The entries in the table are the mean nearest-neighbour distance and surface energy of 15 films with (100) faces that contain oxygen, computed with MACE-MPA-0 in MACE 0.3.16.

```
crystal          crystal structure   film  mean nearest-neighbour distance (Å)  surface energy (J/m²)
Sr4As2O(100)                I4/mmm  4.9 Å                               2.7308                   0.55
YClO(100)                   P4/nmm  7.7 Å                               2.4041                   0.67
CdSO4(100)                  Pmn2_1  9.9 Å                               1.6173                   0.37
SnO2(100)                   rutile  9.5 Å                               2.0577                   1.15
SrCaTi2O6(100)               I-42m  5.5 Å                               1.9639                   0.75
GeSnO4(100)                   Cmmm  9.8 Å                               1.9239                   1.03
SiO2(100)                 P4_32_12  7.5 Å                               1.6303                   0.52
SiGeN2O(100)                  P2_1  9.6 Å                               1.6909                   1.59
TiTaO4(100)                  I-4m2  3.9 Å                               1.9065                   0.74
Sr2ZrHfO6(100)                I4/m  8.6 Å                               2.1361                   1.13
HfSiO(100)                  P4/nmm  8.2 Å                               2.2144                   1.20
GeO2(100)                   rutile  6.7 Å                               1.8691                   0.90
ZnO(100)                  P4_2/mnm  8.3 Å                               1.9268                   0.57
Zn2GeSn2O8(100)               C2/m  5.2 Å                               1.9612                   0.27
AlCuO2(100)                 Pna2_1  7.8 Å                               1.7828                   0.81
```

For these crystals, the mean nearest-neighbour distance and the surface energy appear to be unrelated. Of the crystals listed, SiGeN2O(100) has the highest surface energy, 1.59 J/m², and Zn2GeSn2O8(100) the lowest, 0.27 J/m². If we separate the 3 crystals that contain silicon from the others, their mean surface energy is 1.10 J/m² against 0.74 J/m².